Calculated band gaps for crystals of space group P2_1/m that contain sulfur

Calculated with r2SCAN in VASP, the band gaps of 9 crystals of space group P2_1/m that contain sulfur are listed here. The structures used here had been relaxed with PBE+D3(BJ). Unlike the other columns, mean atomic mass is taken from the formula, not calculated.

<table>
<tr><th>crystal</th><th>band gap (eV)</th><th>mean atomic mass (u)</th></tr>
<tr><td>Sn2TeS3</td><td>0.000</td><td>76.9</td></tr>
<tr><td>SiGeSe2S2</td><td>0.000</td><td>53.8</td></tr>
<tr><td>VSnSeS3</td><td>0.000</td><td>57.5</td></tr>
<tr><td>TiSeS</td><td>0.000</td><td>53.0</td></tr>
<tr><td>ZrSeS</td><td>0.591</td><td>67.4</td></tr>
<tr><td>GeSnSe2S2</td><td>0.620</td><td>68.9</td></tr>
<tr><td>BiSbS3</td><td>0.692</td><td>85.4</td></tr>
<tr><td>HfSeS</td><td>0.861</td><td>96.5</td></tr>
<tr><td>SnSeS</td><td>0.920</td><td>76.6</td></tr>
</table>

Broadly, mean atomic mass rises with band gap. The tendency fails for ZrSeS and Sn2TeS3: band gap 0.591 eV against 0.000 eV, mean atomic mass 67.4 u against 76.9 u. The crystal with the larger band gap, ZrSeS, has the lower mean atomic mass.